Calculated density of states near the Fermi level, maximum atomic spin moment, lattice parameter a and degree of spin polarisation near the Fermi level across crystals of space group Fm-3m

Calculations with HSE06 in the unnamed plane-wave code supply the density of states near the Fermi level, maximum atomic spin moment, lattice parameter a and degree of spin polarisation near the Fermi level of the 6 crystals of space group Fm-3m gathered in the following table.

```
crystal   DOS within 0.2 eV of the Fermi level (states/eV per atom)  max. spin moment of an atom (μB)   a (Å)  degree of spin polarisation (%)
MnFe7                                                           0.5                               4.0  7.5053                            48.71
Fe7Ru                                                           0.5                               3.3  7.4864                            70.95
Fe7Ni                                                           0.6                               3.2  7.3683                            58.97
Fe7Cu                                                           0.5                               3.2  7.4154                            55.03
Fe7Co                                                           0.7                               3.2  7.3953                            63.50
KBaTi2O6                                                        0.2                               0.2  7.9017                           100.00
```

The lattice parameter a ranges from 7.3683 Å for Fe7Ni to 7.9017 Å for KBaTi2O6. As a rule, the density of states near the Fermi level tends to be lower where the lattice parameter a is larger. Against this tendency, Fe7Co has a larger lattice parameter a than Fe7Ni (7.3953 Å against 7.3683 Å) but a higher density of states near the Fermi level (0.7 states/eV per atom against 0.6 states/eV per atom).